## Calculated values of density of states near the Fermi level, outward shift of the neighbours and maximum shift of a host atom, point defects in crystals that contain nickel

For 14 point defects in crystals that contain nickel, the density of states near the Fermi level, outward shift of the neighbours and maximum shift of a host atom were calculated with PBE in CP2K. The results are given below.

```
crystal   crystal structure                                                                             defect  DOS within 0.4 eV of the Fermi level (states/eV per atom)  mean outward shift of neighbours (Å)  max. shift of a host atom (Å)
NiPdGe               P4/nmm                                                       Ni vacancy, cell of 23 atoms                                                       0.25                                -0.047                          0.076
CoNi3Si8              Pm-3m                                                       Ni vacancy, cell of 23 atoms                                                       0.25                                -0.050                          0.277
CoNiSi4                R-3m                                                       Co vacancy, cell of 23 atoms                                                       0.27                                -0.051                          0.140
NiSi2              fluorite                                                       Si vacancy, cell of 23 atoms                                                       0.30                                 0.045                          0.062
Co2NiSi6              P-3m1                         Si vacancy (next to 3 Co, 1 Ni and 6 Si), cell of 35 atoms                                                       0.31                                -0.009                          0.102
NiSi                  P2_13                                                       Ni vacancy, cell of 31 atoms                                                       0.40                                -0.087                          0.154
TiNiSi4                R-3m                                                       Ni vacancy, cell of 23 atoms                                                       0.41                                -0.057                          0.241
Al3Ni                  Cmmm                              Al vacancy (next to 10 Al and 2 Ni), cell of 31 atoms                                                       0.45                                -0.047                          0.203
NiRuGe4                R-3m                                                       Ni vacancy, cell of 23 atoms                                                       0.54                                 0.003                          0.110
NiPtSi         half-Heusler                                                Ni-on-Si antisite, cell of 24 atoms                                                       0.54                                 0.035                          0.037
Ni3Si                P4/mmm  Ni vacancy (site 2 of 2), +2% biaxial strain in the (001) plane, cell of 31 atoms                                                       0.60                                -0.035                          0.053
NiAs              NiAs type                                                Ni-on-As antisite, cell of 32 atoms                                                       0.69                                 0.025                          0.086
NiS               NiAs type                                                       Ni vacancy, cell of 35 atoms                                                       0.75                                -0.043                          0.188
ZrNi2           cubic Laves                                                Ni-on-Zr antisite, cell of 24 atoms                                                       0.93                                -0.052                          0.344
```

Ranked by outward shift of the neighbours, the crystals largely fall in the reverse order in maximum shift of a host atom, but the match is not exact. The Ni vacancy in CoNi3Si8 is an exception to this: its outward shift of the neighbours is larger than that of the Ni vacancy in NiSi (-0.050 Å against -0.087 Å), yet its maximum shift of a host atom is larger (0.277 Å against 0.154 Å). Across the table, the Si vacancy in NiSi2 is at the top end of the outward shift of the neighbours range with 0.045 Å, and the Ni vacancy in NiSi is at the bottom end with -0.087 Å.